This entry collects the volume per atom, bulk modulus and Debye temperature of 18 crystals that contain nitrogen. The values are results of SevenNet-l3i5 calculations performed with SevenNet.

```
crystal         structure  volume per atom (Å³)  bulk modulus (GPa)  elastic Debye temperature (K)
In6As4PN             Pmm2                26.259                51.9                          237.2
Ti6NO               P-31c                13.909               146.4                          513.9
GaInN2              P-4m2                13.822               147.2                          445.2
Nb3Al3N8               Pm                13.693               117.2                          448.1
Al4SeCN2            I-42m                13.222               135.4                          580.1
Ta3Mo3C2N              P3                13.183               248.5                          368.5
Hf5SN5O                Cm                13.151               162.9                          344.3
Al3InN4             P-43m                11.767               169.6                          669.1
HfTiN2O                Cc                11.657               206.8                          485.1
Zr2HfCrN4             R3m                11.294               205.4                          435.9
Hf3Mo2N5             Immm                11.269               243.7                          356.2
Sc4AlGa3In2N10         Cm                11.050               195.7                          553.4
Mn2CrGaN           P4/mmm                10.846               188.0                          522.9
TiN             rock salt                 9.602               290.2                          800.1
AlGa6N7              C2/m                 9.573               216.5                          597.4
VMoN2                P3m1                 9.566               304.6                          636.0
Ga3AlN4              C2/m                 9.434               222.3                          607.8
AlBN2                 R3m                 8.382               252.1                          905.4
```

At the upper end of the range in bulk modulus stands VMoN2, with 304.6 GPa. At the lower end stands In6As4PN, with 51.9 GPa. Taken as a whole, the table shows a smaller volume per atom for crystals whose bulk modulus is higher.

The tendency does not hold for Ta3Mo3C2N and Mn2CrGaN. With a bulk modulus of 248.5 GPa, Ta3Mo3C2N lies above Mn2CrGaN at 188.0 GPa, yet the volume per atom of Ta3Mo3C2N is larger, with 13.183 Å³ against 10.846 Å³. A mean bulk modulus of 265.6 GPa is found for the 3 crystals that contain molybdenum, and one of 180.5 GPa for all other crystals in the table.